Calculated with PBE in the unnamed plane-wave code, the volume per atom and band gap of 11 crystals of space group I-4 are collected in the table below.

| crystal | volume per atom (Å³) | band gap (eV) |
|---|---|---|
| Ge4N3 | 16.31 | 0.0 |
| MgIn2O4 | 16.68 | 1.4 |
| Ga6H | 16.95 | 0.0 |
| P4C | 16.98 | 0.4 |
| ZnCu2GeS4 | 19.12 | 0.5 |
| BeCu2GeSe4 | 20.85 | 0.2 |
| MgAlPS4 | 23.05 | 0.8 |
| Ag2HgSiSe4 | 26.71 | 0.3 |
| CdGa2Se4 | 27.00 | 1.3 |
| ZnRu2Te4 | 28.81 | 0.0 |
| CdAg2SiTe4 | 32.41 | 0.5 |

There is no evident trend linking band gap to volume per atom in the data below. For MgIn2O4 and P4C, volume per atom is almost identical at 16.68 Å³ and 16.98 Å³, whereas band gap differs clearly, at 1.4 eV and 0.4 eV.